### A comparison of maximum gap near the Fermi level and substitution energy across point defects in crystals that contain antimony

Calculations with PBEsol, performed in GPAW 26.7.0, provide the maximum gap near the Fermi level and substitution energy of the 9 point defects in crystals that contain antimony gathered in the following table.

| crystal | crystal structure | defect | max. gap near the Fermi level (eV) | substitution energy (eV) |
|---|---|---|---|---|
| Na9Sb2P | Immm | Te-doped, cell of 24 atoms | 0.30 | -0.34 |
| GeSb2Te3Se | – | Pb-doped, sheet, cell of 28 atoms | 0.65 | -0.08 |
| Bi2Sb2Te3Se3 | – | I-doped, sheet, cell of 20 atoms | 0.54 | -0.02 |
| Ca3SbN | Pm-3m | S-doped, cell of 35 atoms | 0.52 | 0.06 |
| Li3SbS3 | R-3 | Si-doped, cell of 28 atoms | 0.89 | 0.46 |
| Cs3Sb2Cl9 | P321 | As-doped, cell of 28 atoms | 2.19 | 0.62 |
| GeBiSbTe4 | – | Si-doped, sheet, cell of 28 atoms | 0.54 | 0.64 |
| Sb2Te2Se | – | Bi-doped, sheet, cell of 35 atoms | 0.75 | 0.75 |
| Al2SbAs | P3m1 | Sn-doped, cell of 36 atoms | 0.34 | 1.58 |

Of all entries, As-doped Cs3Sb2Cl9 shows the largest maximum gap near the Fermi level and Te-doped Na9Sb2P the smallest. For these crystals, the substitution energy and the maximum gap near the Fermi level appear to vary independently of one another. Throughout, the defects are neutral, and the energies assume that atoms are exchanged with the pure elements.